## Computed Fermi velocities in crystals of space group Cmmm

Calculations with r2SCAN, performed in VASP 6.6.1, provide the Fermi velocities of the 9 crystals of space group Cmmm gathered in the following table. Before these calculations, the crystal structures had been relaxed with PBEsol. Note that the mean atomic mass is determined by the composition, not by the calculations.

| crystal | mean Fermi velocity (×10⁵ m/s) | mean atomic mass (u) |
|---|---|---|
| AlTl | 14.24 | 115.7 |
| CoRu | 4.65 | 80.0 |
| TiSi | 4.89 | 38.0 |
| NiAg | 4.02 | 83.3 |
| MgW | 5.33 | 104.1 |
| CoCu | 4.53 | 61.2 |
| Cu3Ir | 5.47 | 95.7 |
| HfSi | 5.67 | 103.3 |
| ZrSi | 4.95 | 59.7 |

A higher mean atomic mass generally goes along with a higher Fermi velocity in this set. Not every pair follows this pattern. Although NiAg has a higher mean atomic mass than TiSi, 83.3 u versus 38.0 u, its Fermi velocity of 4.02 ×10⁵ m/s is lower than that of TiSi, which is 4.89 ×10⁵ m/s. The series TiSi 4.89 ×10⁵ m/s, ZrSi 4.95 ×10⁵ m/s, HfSi 5.67 ×10⁵ m/s shows the Fermi velocity rising at every step as one element descends its group.